# Tabulated volume per atom and density for crystals of three elements

For 18 crystals of three elements, the volume per atom and density were computed with the unnamed code using r2SCAN. The values are collected in the table below. The column for mean atomic mass stands apart from the others, being derived from the formula rather than calculated.

| crystal | structure | mean atomic mass (u) | volume per atom (Å³) | density (g/cm³) |
|---|---|---|---|---|
| NaFeBr4 | P4/mmm | 66 | 34.89 | 3.2 |
| CsTlCl3 | Fm-3m | 89 | 34.87 | 4.2 |
| SnSeS | I2_12_12_1 | 77 | 30.80 | 4.1 |
| AgInTe2 | C2/m | 119 | 27.23 | 7.3 |
| SnPb3S4 | Pm-3m | 109 | 26.22 | 6.9 |
| Si4GeSn3 | Cm | 68 | 25.55 | 4.4 |
| Ga5Sb4P | P4/mmm | 87 | 21.74 | 6.6 |
| SiGe5P8 | Cc | 46 | 21.65 | 3.5 |
| AuPd2Sn | Heusler | 132 | 16.83 | 13.0 |
| Al2CuMo2 | I4mm | 62 | 14.39 | 7.1 |
| MoSiGe | I4mm | 66 | 14.19 | 7.7 |
| Hf2SiN4 | P-3m1 | 63 | 13.39 | 7.8 |
| Al2CuIr | Cmme | 77 | 13.29 | 9.7 |
| Cr4AlGa | P4/nmm | 51 | 12.30 | 6.9 |
| WSn3O8 | Immm | 56 | 12.05 | 7.7 |
| HfNbN2 | P6_3/mmc | 75 | 11.15 | 11.2 |
| Hf3TiO8 | I-42m | 59 | 10.89 | 9.0 |
| WMoN2 | Pmm2 | 77 | 10.14 | 12.6 |

Crystals with a larger volume per atom tend to have a lower density. A comparison of AuPd2Sn with WSn3O8 runs the other way. With 16.83 Å³ against 12.05 Å³, the volume per atom of AuPd2Sn is larger, while its density, 13.0 g/cm³ against 7.7 g/cm³, is higher. Of the two, AuPd2Sn has both the larger volume per atom and the higher density. The mean atomic mass resolves this: 132 u for AuPd2Sn, 56 u for WSn3O8. With density defined as mass over volume per atom, the heavier atoms of AuPd2Sn account for the difference. Within this set, NaFeBr4 shows the largest volume per atom and WMoN2 the smallest.